### Defect formation energy and maximum shift of a host atom of point defects in crystals that contain gallium

Listed below are 16 point defects in crystals that contain gallium together with their defect formation energy and maximum shift of a host atom. These quantities were computed at the PET-MAD-S 1.6 level, and UPET was used for all calculations.

| crystal | crystal structure | defect | defect formation energy (eV) | max. shift of a host atom (Å) |
|---|---|---|---|---|
| AlGaInAs3 | P3m1 | Ga-on-Al antisite, cell of 24 atoms | 0.35 | 0.01 |
| Ga2InAu2 | P6_3/mmc | In vacancy, cell of 29 atoms | 1.37 | 0.14 |
| Zr2GaBiTe2 | P-4m2 | Ga-on-Te antisite, cell of 24 atoms | 1.55 | 0.11 |
| ScAlGaInO6 | R3 | Al-on-Sc antisite, cell of 40 atoms | 1.78 | 0.18 |
| MgGa3 | P6_3/mmc | H interstitial, cell of 25 atoms | 0.42 | 0.61 |
| AlGaCu2Se4 | I-4 | Se interstitial, cell of 41 atoms | 2.17 | 1.20 |
| Al2GaInO6 | R3 | In-on-Ga antisite, cell of 40 atoms | 0.97 | 0.15 |
| AlGa2SbAs2 | P3m1 | Al-on-As antisite (next to 4 Ga), cell of 24 atoms | 2.34 | 0.05 |
| AlGaSbP | R3m | Al vacancy, −2.25% biaxial strain in the (0001) plane, cell of 27 atoms | 1.33 | 0.44 |
| SrGa2H2 | P-3m1 | Sr vacancy, cell of 29 atoms | 3.41 | 0.07 |
| GaInAs2 | R3m | As-on-In antisite, cell of 28 atoms | 1.67 | 0.10 |
| Al2GaInSb4 | I-42m | In-on-Al antisite, cell of 32 atoms | 0.09 | 0.13 |
| GaPt6Sn | P4/mmm | Sn vacancy, cell of 31 atoms | 2.41 | 0.07 |
| Ga3In3As5P | R3 | P-on-In antisite (site 2 of 3), cell of 24 atoms | 1.88 | 0.18 |
| GaIn2As2P | P3m1 | As-on-P antisite, cell of 24 atoms | -0.12 | 0.07 |
| AlGa4Sb4P | Cm | F interstitial, cell of 31 atoms | -3.06 | 0.45 |

Within this set, the defect formation energy and the maximum shift of a host atom appear to be unrelated. The smallest maximum shift of a host atom is obtained for the Ga-on-Al antisite in AlGaInAs3, with 0.01 Å, and the largest for the Se interstitial in AlGaCu2Se4, with 1.20 Å. The energies reported for the defects, which are all neutral, correspond to the exchange of atoms with the pure elements.